Table of ionisation energy, electron affinity and band gap for films with (100) faces

Listed here are 12 films with (100) faces together with their ionisation energy, electron affinity and band gap. All values were obtained from HSEsol calculations carried out in VASP 6.6.1. The crystal structures were relaxed beforehand with PBE.

```
crystal           crystal structure                   film  ionisation energy (eV)  electron affinity (eV)  band gap (eV)
Na4MgTe2Cl2(100)             I4/mmm                  5.9 Å                     5.3                     2.5           2.79
TiO2(100)                         –  9 Å, O at the surface                     8.8                     4.9           3.93
AlB2N3(100)                    Imm2                  8.2 Å                     6.6                     2.9           3.73
TiBrCl(100)                  P4/nmm                 11.5 Å                     5.9                     3.1           2.82
Cd2HgTe2Se(100)               I-4m2                  9.2 Å                     5.8                     4.3           1.53
InTe(100)                    I4/mcm                  8.6 Å                     5.5                     4.5           1.02
AlGa2Sb3(100)                  Imm2                  4.4 Å                     5.4                     3.7           1.75
Si2Ge3Sn(100)                 I-4m2        4.1 Å, H-capped                     5.2                     3.1           2.10
ZrTiO4(100)                   I-4m2                  7.8 Å                     7.9                     3.5           4.44
Al2O3(100)                     C2/m                 17.4 Å                     8.2                     2.3           5.95
RbCuTe(100)                  P4/nmm                  4.7 Å                     3.0                     1.7           1.28
GaInSbAs(100)                  Pmm2                 10.9 Å                     5.0                     4.0           1.02
```

Across the table, the ionisation energy is usually higher where the band gap is larger. Compared with Cd2HgTe2Se(100), Na4MgTe2Cl2(100) has a larger band gap (2.79 eV versus 1.53 eV) but a lower ionisation energy (5.3 eV versus 5.8 eV), contrary to the general pattern. The 3 crystals that contain oxygen have a mean ionisation energy of 8.3 eV, compared with 5.3 eV for the rest. At 8.8 eV, TiO2(100) has the highest ionisation energy in the table, and RbCuTe(100), at 3.0 eV, has the lowest.